## Crystals that contain phosphorus: volume per atom, density and band gap

For 7 crystals that contain phosphorus, the volume per atom, density and band gap were calculated with vdW-DF2 using SIESTA 5.4.2, and the results are collected in the table below. The mean atomic mass needs no calculation, since it follows from the formula alone.

| crystal | structure | mean atomic mass (u) | volume per atom (Å³) | density (g/cm³) | band gap (eV) |
|---|---|---|---|---|---|
| Ca6P3Br2Cl | P31m | 44.1 | 31.151 | 2.3 | 2.13 |
| YP | rock salt | 59.9 | 24.206 | 4.1 | 0.00 |
| AlP | wurtzite | 29.0 | 22.154 | 2.2 | 2.27 |
| Li4PH | I4_1/a | 10.0 | 14.634 | 1.1 | 1.38 |
| B2PN | P-6m2 | 16.7 | 13.949 | 2.0 | 0.76 |
| Li8PH2N | I-4 | 8.5 | 12.463 | 1.1 | 1.75 |
| Zn2P2O7 | C2/m | 27.7 | 11.546 | 4.0 | 3.46 |

- The volume per atom ranges from 11.546 Å³ for Zn2P2O7 to 31.151 Å³ for Ca6P3Br2Cl.
- As the mean atomic mass becomes higher, the volume per atom mostly becomes larger too, with some exceptions.
- The trend does not hold everywhere. Compare Zn2P2O7 and Li4PH, with a mean atomic mass of 27.7 u and 10.0 u respectively. Although Zn2P2O7 has the higher mean atomic mass, its volume per atom of 11.546 Å³ is smaller than the 14.634 Å³ found for Li4PH.